**Crystals that contain oxygen: density of states near the Fermi level and maximum atomic spin moment**

I calculated the density of states near the Fermi level and maximum atomic spin moment of 15 crystals that contain oxygen with AM05, running SIESTA, and set out the values in the table below.

| crystal | DOS within 0.2 eV of the Fermi level (states/eV per atom) | max. spin moment of an atom (μB) |
|---|---|---|
| TiAlBi2O6 (Amm2) | 0.31 | 0.000 |
| SrRuNO2 (P4/mmm) | 0.73 | 0.001 |
| Sr2RuSnO6 (P4/mmm) | 0.44 | 0.001 |
| Ba2TaRuO6 (Fm-3m) | 0.45 | 0.428 |
| TaRuPb2O6 (Pmm2) | 0.34 | 0.650 |
| Ba2TaRuO6 (P4/mmm) | 0.33 | 0.676 |
| BaRuO3 (cubic perovskite) | 0.78 | 0.695 |
| Sr2TaRuO6 (P4/mmm) | 0.30 | 0.713 |
| Al2RuBiO6 (R3) | 0.45 | 0.762 |
| TiBO3 (R-3c) | 0.64 | 0.917 |
| BaCaRu2O6 (Imm2) | 0.64 | 1.036 |
| BaSrRu2O6 (Imm2) | 0.57 | 1.063 |
| LaVO3 (R-3c) | 0.59 | 1.681 |
| VBO3 (R-3c) | 0.42 | 1.897 |
| SrMnNO2 (P4/mmm) | 0.33 | 1.908 |

I have looked for a pattern linking density of states near the Fermi level and maximum atomic spin moment in these data and found none that is clear. Averaged over the 4 crystals that contain tantalum, the density of states near the Fermi level is 0.35 states/eV per atom. For the remaining crystals the mean is 0.54 states/eV per atom. The highest density of states near the Fermi level in the table belongs to BaRuO3 and the lowest to Sr2TaRuO6.